### The heat capacity at 300 K, longitudinal speed of sound, bulk modulus and estimated Vickers hardness of crystals that contain phosphorus from calculation

We calculated the heat capacity at 300 K, longitudinal speed of sound, bulk modulus and estimated Vickers hardness of 7 crystals that contain phosphorus with PET-OMAD-S in UPET. The table collects the results.

```
crystal  structure  isobaric heat capacity at 300 K (J/(K·mol of atoms))  longitudinal speed of sound (km/s)  bulk modulus (GPa)  estimated Vickers hardness (GPa)
B3SbAsP         Cm                                                  17.2                               7.209               134.6                             14.82
AlB3P4        P3m1                                                  17.0                               9.207               127.6                             12.83
InBP2        P-4m2                                                  20.1                               6.258                99.8                              8.33
Ga3InP4      I-42m                                                  22.2                               5.387                74.8                              5.85
In4AsP3      P-4m2                                                  23.0                               4.524                62.3                              4.50
In4AsP3      P-43m                                                  23.0                               4.518                61.9                              4.53
In2AsP        P3m1                                                  23.3                               4.271                58.9                              4.08
```

B3SbAsP has the highest bulk modulus in the table (134.6 GPa), and In2AsP has the lowest bulk modulus (58.9 GPa). As a tendency, a higher bulk modulus is found together with a higher longitudinal speed of sound. Against this tendency, AlB3P4 has a higher longitudinal speed of sound than B3SbAsP (9.207 km/s and 7.209 km/s) and still a lower bulk modulus (127.6 GPa and 134.6 GPa). The mean bulk modulus is 120.7 GPa for the 3 crystals that contain boron and 64.5 GPa for the others.